Crystals that contain platinum: calculated formation energy, density and density of states near the Fermi level

Using VASP at the PBEsol level, we have calculated the formation energy, density and density of states near the Fermi level of 10 crystals that contain platinum. The results are collected in the table below.

```
crystal            formation energy (eV/atom)  density (g/cm³)  DOS within 0.2 eV of the Fermi level (states/eV per atom)
Ni3Pt3Si2Ge (Pm)                       −0.569             12.6                                                      0.245
Pd4PtRuSi3 (Pm)                        −0.636             10.6                                                      0.391
SrPtSn3 (I4mm)                         −0.652              8.2                                                      0.330
PtGe4Te2Se3 (R3m)                      −0.131              7.4                                                      0.575
PtPb3S4 (Cmmm)                         −0.308              8.3                                                      0.335
NiPt3Si4 (R3)                          −0.461             11.3                                                      0.336
PtIrSi2 (Pmc2_1)                       −0.796             12.7                                                      0.145
PtBi2 (CdI2 type)                      −0.199             12.8                                                      0.615
Mn3Pt (P6_3/mmc)                       −0.238             13.0                                                      0.563
Pt4GeSn (P-6m2)                        −0.261             16.8                                                      0.534
```

The formation energy is highest for PtGe4Te2Se3, at −0.131 eV/atom, and lowest for PtIrSi2, at −0.796 eV/atom. In broad terms, the formation energy tends to be higher where the density of states near the Fermi level is higher. One exception is Pd4PtRuSi3 relative to PtPb3S4. The density of states near the Fermi level is 0.391 states/eV per atom for Pd4PtRuSi3 and 0.335 states/eV per atom for PtPb3S4, but the formation energy of Pd4PtRuSi3, −0.636 eV/atom, is lower than the −0.308 eV/atom of PtPb3S4. A mean formation energy of −0.616 eV/atom is obtained for the 4 crystals that contain silicon, as opposed to −0.298 eV/atom for the rest of the set. For SrPtSn3 and PtPb3S4, the density of states near the Fermi level differs only slightly (0.330 states/eV per atom versus 0.335 states/eV per atom), while the formation energy differs clearly (−0.652 eV/atom versus −0.308 eV/atom).